This section turns to 8 films that contain silicon, whose electron affinity and band gap were computed with HSE06@PBE as implemented in GPAW 26.7.0 and are listed in the table that follows. The crystal structures used in these calculations had previously been relaxed with PBE.

| crystal | crystal structure | film | electron affinity (eV) | band gap (eV) |
|---|---|---|---|---|
| SiGe(001) | Pmma | 22.4 Å, H-capped | 3.56 | 1.284 |
| Si2Ge(010) | Imm2 | 17.7 Å, H-capped | 3.49 | 1.365 |
| Si2GeN4(010) | P2_1/m | 4.5 Å | 5.02 | 1.765 |
| Si5Ge(100) | I-4m2 | 7.8 Å, H-capped | 3.18 | 1.901 |
| ZnSiN2(11-20) | P3m1 | 13.8 Å | 3.70 | 2.303 |
| SiC(110) | zinc blende | 10.9 Å, H-capped | 2.90 | 2.763 |
| GeSiC2(110) | I-42d | 11.1 Å, H-capped | 2.42 | 2.947 |
| MgSiN2(100) | Pna2_1 | 10.6 Å | 2.27 | 3.415 |

Of all the crystals listed, Si2GeN4(010) shows the largest electron affinity (5.02 eV), while the smallest electron affinity belongs to MgSiN2(100) (2.27 eV). The band gap and the electron affinity tend to run in opposite directions here: a larger band gap usually goes together with a smaller electron affinity. The comparison between Si2GeN4(010) and SiGe(001) does not fit this picture. The band gap of Si2GeN4(010) is 1.765 eV, larger than the 1.284 eV of SiGe(001), but the electron affinity of Si2GeN4(010) is larger, at 5.02 eV compared with 3.56 eV.